This table contains 19 crystals that contain mercury. Their density and maximum zone-centre phonon frequency without LO shift were computed in MACE 0.3.16 with MACE-MPA-0.

| crystal | structure | density (g/cm³) | max. phonon at Γ, no LO shift (cm⁻¹) |
|---|---|---|---|
| MgZnHg2Te4 | Pmm2 | 6.01 | 242.97 |
| HgSnH2O4 | Pmc2_1 | 6.94 | 2866.88 |
| Cu2HgSiTe3Se | Cm | 6.14 | 330.17 |
| HgPbS2 | R-3m | 8.19 | 221.22 |
| Hg3P2 | P4_2/nmc | 8.62 | 320.36 |
| ZnHgSe2 | P3m1 | 6.48 | 187.42 |
| Hg3SeS2 | Cm | 7.25 | 248.84 |
| Zn5HgTe6 | P3m1 | 5.77 | 179.07 |
| Hg5PbSe6 | P3m1 | 7.15 | 151.82 |
| Cd4HgSe2S3 | R3m | 5.36 | 264.83 |
| CdHgSbCl | P3m1 | 5.54 | 159.64 |
| Be2CdHgS4 | P3m1 | 4.74 | 586.95 |
| NiCu2Hg | P4/mmm | 11.52 | 197.36 |
| TiHgB2O6 | R-3 | 5.58 | 1146.03 |
| Zn5Hg3S8 | P3m1 | 5.44 | 311.90 |
| Zn3HgTe2S2 | P3m1 | 5.63 | 270.89 |
| Mg2HgO3 | P-3m1 | 7.27 | 511.57 |
| Li6HgCl8 | Fm-3m | 3.02 | 370.69 |
| HgPbS2 | P3m1 | 6.19 | 227.90 |

The values show no evident connection between the density and the maximum zone-centre phonon frequency without LO shift.